Here are the calculated minimum direct gaps for 17 crystals of space group I4/m, obtained with HSE06 in VASP 6.6.1. The crystal structures had been relaxed with PBEsol before these calculations. Unlike the other columns, the mean atomic mass follows directly from the formula.

```
crystal	mean atomic mass (u)	minimum direct gap (eV)
HfTiPb2O6	73.7	3.701
B2Te5	94.2	1.474
LaTaPb2O6	83.0	2.959
ZrTiPb2O6	64.9	3.600
Sr2TiSnO6	43.8	4.740
La2ScAlO6	44.6	4.950
Sr2ZrSnO6	48.1	5.964
Ba2ZrPbO6	66.9	3.683
Sr2LaNbO6	50.3	4.755
Sr2ZrTiO6	41.0	4.232
Sr2HfSnO6	56.8	5.970
TiSnPb2O6	67.7	3.462
Ba2SnPbO6	69.7	1.514
PbTiO3	60.6	3.500
ScTaPb2O6	73.6	3.467
Ga2Te5	111.1	1.352
CdSn4Se5	98.2	0.452
```

The minimum direct gap ranges from 0.452 eV for CdSn4Se5 to 5.970 eV for Sr2HfSnO6. As a tendency, a larger minimum direct gap goes with a lower mean atomic mass. An exception is Sr2HfSnO6: its minimum direct gap is larger than that of Sr2ZrTiO6 (5.970 eV against 4.232 eV), yet its mean atomic mass is higher (56.8 u against 41.0 u). The minimum direct gap increases step by step along Sr2TiSnO6 4.740 eV, Sr2ZrSnO6 5.964 eV, Sr2HfSnO6 5.970 eV, where only one element moves down a group. The 14 crystals that contain oxygen have a mean minimum direct gap of 4.035 eV. For the others the mean is 1.093 eV.